## Calculated maximum shift of a host atom and outward shift of the neighbours for point defects in crystals that contain germanium

Calculated with Tersoff in LAMMPS, the maximum shift of a host atom and outward shift of the neighbours of 12 point defects in crystals that contain germanium are listed here.

```
crystal  crystal structure                                             defect  max. shift of a host atom (Å)  mean outward shift of neighbours (Å)
SiGe7                 P3m1  Si-on-Ge antisite (site 3 of 7), cell of 72 atoms                          0.035                                 −0.03
SiGe4                 R-3m         Ge vacancy (site 2 of 4), cell of 29 atoms                          0.118                                  0.10
Si3Ge2                 R3m  Si-on-Ge antisite (site 1 of 4), cell of 40 atoms                          0.038                                 −0.03
Si3Ge5                P3m1         Si vacancy (site 3 of 3), cell of 31 atoms                          0.148                                  0.13
SiGe3                   Cm         Ge vacancy (site 9 of 9), cell of 35 atoms                          0.209                                  0.18
Si9Ge                  I-4  Ge-on-Si antisite (site 2 of 3), cell of 40 atoms                          0.035                                  0.03
Si7Ge                  R3m         Si vacancy (site 4 of 7), cell of 31 atoms                          0.800                                  0.17
SiGe2                 P3m1         Si vacancy (site 1 of 2), cell of 23 atoms                          0.132                                  0.13
SiGe              wurtzite                       Ge vacancy, cell of 47 atoms                          0.173                                  0.17
Si11Ge                  Cm        Si vacancy (site 3 of 11), cell of 35 atoms                          0.237                                  0.21
SiGe5                 P3m1                Ge-on-Si antisite, cell of 24 atoms                          0.034                                  0.03
Si5Ge3                Cmm2         Si vacancy (site 3 of 3), cell of 31 atoms                          0.238                                  0.18
```

Where the outward shift of the neighbours is larger, the maximum shift of a host atom is mostly larger too. An exception is the Ge vacancy in SiGe3. Its outward shift of the neighbours, 0.18 Å, is larger than that of the Si vacancy in Si7Ge, 0.17 Å, but its maximum shift of a host atom, 0.209 Å, is smaller than the 0.800 Å of the Si vacancy in Si7Ge.